We calculated distance to the site's neighbours and change in volume per atom for 8 molybdenum-doped crystals that contain germanium. The method was r2SCAN, and the program was the unnamed code.

```
crystal,crystal structure,defect,mean distance to neighbours (Å),change in volume (%)
TiWSiGe,Pmm2,"Mo-doped, cell of 32 atoms",2.79,0.0
Nb3Ge,Pm-3n,"Mo-doped, cell of 32 atoms",2.96,-0.6
Hf3Ge2,P4/mbm,"Mo-doped, cell of 30 atoms",2.74,-1.3
GeTe,R3m,"Mo-doped, cell of 32 atoms",2.93,-1.8
W3Si5Ge,Fmm2,"Mo-doped, cell of 27 atoms",2.63,0.0
HfTi3Si3Ge,Pm,"Mo-doped, cell of 32 atoms",2.66,-0.4
W2Si3Ge,Cmmm,"Mo-doped, cell of 24 atoms",2.62,0.0
Ge,diamond,"Mo-doped, cell of 54 atoms",2.49,0.4
```

The distance to the site's neighbours and the change in volume per atom tend to move in opposite directions. Mo-doped TiWSiGe and Mo-doped HfTi3Si3Ge go against the tendency. The distance to the site's neighbours is larger for Mo-doped TiWSiGe, at 2.79 Å against 2.66 Å. Its change in volume per atom is still larger, at 0.0 % against −0.4 %. Of all entries, Mo-doped Nb3Ge has the largest distance to the site's neighbours (2.96 Å). Mo-doped Ge has the smallest (2.49 Å).